For this exercise we take 20 crystals of three elements and tabulate their densities of states at the Fermi level, values that were calculated with PBE using CP2K 2026.2. The crystal structures used here had been relaxed beforehand with another method, PBEsol. Note that the column for the mean atomic mass comes from the formula alone and not from the calculations.

| crystal | DOS at the Fermi level (states/eV per atom) | mean atomic mass (u) |
|---|---|---|
| TiNbO4 (Cmmm) | 0.639 | 34 |
| TlIr2Pb2 (P-3m1) | 0.336 | 201 |
| NbMo3N4 (P-6m2) | 0.323 | 55 |
| ScTaRu2 (Heusler) | 0.113 | 107 |
| Mn3TeO6 (R3) | 0.063 | 39 |
| Ta2CdMo (Heusler) | 0.237 | 143 |
| TaAlRu2 (Heusler) | 0.031 | 103 |
| Hg2TeS (R-3m) | 0.542 | 140 |
| Si3Ge5Pb2 (I-4m2) | 0.043 | 86 |
| LiWO2 (R-3m) | 0.212 | 56 |
| Ta2HgMo (Heusler) | 0.304 | 165 |
| NbW2Mo2 (Fmmm) | 0.474 | 130 |
| LiNiO2 (R-3m) | 0.539 | 24 |
| VNiAu (Imm2) | 0.737 | 102 |
| VNiAg (Imm2) | 0.745 | 73 |
| Ni2SiGe (Pmc2_1) | 0.282 | 55 |
| GeSnC (P3m1) | 0.351 | 68 |
| ZrHfN (Pmn2_1) | 0.473 | 95 |
| SrZr3O6 (P4/mmm) | 0.567 | 46 |
| HfAlN (Pmn2_1) | 0.323 | 73 |

The density of states at the Fermi level ranges from 0.031 states/eV per atom for TaAlRu2 up to 0.745 states/eV per atom for VNiAg. If we compare the density of states at the Fermi level with the mean atomic mass, no clear pattern emerges from these crystals. The crystals Hg2TeS and LiNiO2 have nearly the same density of states at the Fermi level, 0.542 states/eV per atom and 0.539 states/eV per atom, yet their mean atomic mass differs clearly: 140 u against 24 u.